Volume per atom and density of crystals that contain silicon

This entry covers 8 crystals that contain silicon. Their volume per atom and density come from LDA calculations run in VASP. The column for the mean atomic mass is taken from the formula rather than from the calculations.

| crystal | mean atomic mass (u) | volume per atom (Å³) | density (g/cm³) |
|---|---|---|---|
| SiC (Cmc2_1) | 20 | 10.15 | 3.3 |
| Si7C (Pm) | 26 | 16.85 | 2.6 |
| Si16O (P1) | 27 | 18.84 | 2.4 |
| ZnSiP2 (I-42d) | 39 | 18.30 | 3.5 |
| Ti3Si (Fm-3m) | 43 | 14.54 | 4.9 |
| NbSi2 (P6_422) | 50 | 14.16 | 5.8 |
| MoSi2 (I4/mmm) | 51 | 13.09 | 6.4 |
| Hf3Si2 (P4/mbm) | 118 | 17.15 | 11.5 |

The density ranges from 2.4 g/cm³ for Si16O up to 11.5 g/cm³ for Hf3Si2. In general, where the density is higher, the mean atomic mass is higher too, with some exceptions. SiC and Si16O go against this: SiC has a density of 3.3 g/cm³ and Si16O one of 2.4 g/cm³, but the mean atomic mass is 20 u for SiC and 27 u for Si16O, so that of SiC is lower. Compared with SiC, Si16O has heavier atoms, yet it is less dense. That is because each of its atoms has more space, 18.84 Å³ against 10.15 Å³. Density is mean atomic mass over volume per atom, and here the volume term wins.